In the table, 17 films with (11-20) faces are given with their electron affinity, ionisation energy and minimum direct gap, which were obtained from LDA calculations in CP2K. All structures had been relaxed beforehand, with PBE.

| crystal | crystal structure | film | electron affinity (eV) | ionisation energy (eV) | minimum direct gap (eV) |
|---|---|---|---|---|---|
| Al2AsP(11-20) | R3m | 6.0 Å | 5.21 | 5.51 | 0.3 |
| CdSiAs2(11-20) | R3m | 8.3 Å | 4.65 | 4.98 | 0.5 |
| In5As4N(11-20) | R3m | 8.5 Å | 4.60 | 5.16 | 0.6 |
| Ga5As4P(11-20) | R3m | 6.0 Å | 4.86 | 5.19 | 0.6 |
| AlGa2P3(11-20) | P3m1 | 5.8 Å | 5.22 | 5.68 | 0.6 |
| AlGaInN3(11-20) | P3m1 | 8.2 Å | 4.75 | 5.52 | 0.8 |
| Al2SbP(11-20) | R3m | 8.3 Å | 4.35 | 5.28 | 1.2 |
| Al2Ga3Sb5(11-20) | R3m | 4.4 Å | 4.03 | 5.13 | 1.3 |
| Si2Ge3Sn(11-20) | P3m1 | 6.2 Å, H-capped | 3.30 | 4.58 | 1.4 |
| ZnCdSeS(11-20) | P3m1 | 8.2 Å | 4.31 | 5.99 | 1.7 |
| MgZnO2(11-20) | R3m | 6.5 Å | 4.01 | 5.89 | 2.0 |
| AlN(11-20) | P6_3/mmc | 9.9 Å | 2.81 | 4.90 | 2.1 |
| GaAlN2(11-20) | P3m1 | 9.5 Å | 3.90 | 6.11 | 2.2 |
| ScAlN2(11-20) | P3m1 | 6.7 Å | 2.39 | 4.65 | 2.3 |
| AlP(11-20) | wurtzite | 3.9 Å | 3.98 | 6.15 | 2.4 |
| ScGaO3(11-20) | R-3 | 5.2 Å | 4.21 | 6.90 | 2.8 |
| ScAlO3(11-20) | R3c | 7.6 Å | 3.35 | 6.94 | 3.6 |

Electron affinity and minimum direct gap tend to run in opposite directions: where the electron affinity is larger, the minimum direct gap is mostly smaller. This does not hold for every pair. ScGaO3(11-20) has a larger electron affinity than Si2Ge3Sn(11-20) (4.21 eV against 3.30 eV), but a larger minimum direct gap (2.8 eV against 1.4 eV). The mean electron affinity is 3.32 eV for the 3 crystals that contain scandium and 4.28 eV for all others. Si2Ge3Sn(11-20) and ScAlO3(11-20) have nearly the same electron affinity (3.30 eV and 3.35 eV) but clearly different minimum direct gap values (1.4 eV and 3.6 eV). Of all crystals in the table, ScAlN2(11-20) has the smallest electron affinity (2.39 eV) and AlGa2P3(11-20) the largest (5.22 eV).